### Density and maximum zone-centre phonon frequency without LO shift of crystals that contain cobalt

The table below lists the density and maximum zone-centre phonon frequency without LO shift of 15 crystals that contain cobalt. All values were calculated with PET-OMat-S in UPET 0.3.1.

| crystal | structure | density (g/cm³) | max. phonon at Γ, no LO shift (cm⁻¹) |
|---|---|---|---|
| Be3CoO4 | I-42m | 3.82 | 746.9 |
| ZrTi2CoSi4 | Pmm2 | 4.93 | 393.4 |
| CoSi | P2_13 | 6.65 | 427.1 |
| Al3CoRu2 | Pmmm | 7.29 | 378.5 |
| ZrHfCo4Si4 | C2/m | 7.62 | 498.1 |
| ZrCo6Si2Sn4 | P-6m2 | 8.40 | 327.7 |
| Mn3Co2Ni7 | Pmmm | 8.55 | 284.2 |
| MnFeCo3Ni3 | Pmm2 | 8.67 | 279.4 |
| Co4NiCu5 | Cm | 8.96 | 279.2 |
| Co3Ni2 | P-3m1 | 9.05 | 286.6 |
| In2Co3Pd3Sb2 | Pmm2 | 9.13 | 298.4 |
| CoIrSi2 | Pmc2_1 | 9.85 | 435.8 |
| VCo4Ru5 | P4/mmm | 10.29 | 218.2 |
| CoCuRu2 | Pmm2 | 10.61 | 256.7 |
| TaCo2Ag | P4/mmm | 12.36 | 248.1 |

As a rough trend, the maximum zone-centre phonon frequency without LO shift is lower for crystals whose density is higher. CoIrSi2 departs from this tendency: its density is higher than that of Mn3Co2Ni7 (9.85 g/cm³ against 8.55 g/cm³), yet its maximum zone-centre phonon frequency without LO shift is higher (435.8 cm⁻¹ against 284.2 cm⁻¹). Looking at the maximum zone-centre phonon frequency without LO shift, the two ends of the range are Be3CoO4 with 746.9 cm⁻¹ and VCo4Ru5 with 218.2 cm⁻¹. The calculations describe the crystals as they would be, but they do not show whether all of them can be made. Some exist only on paper.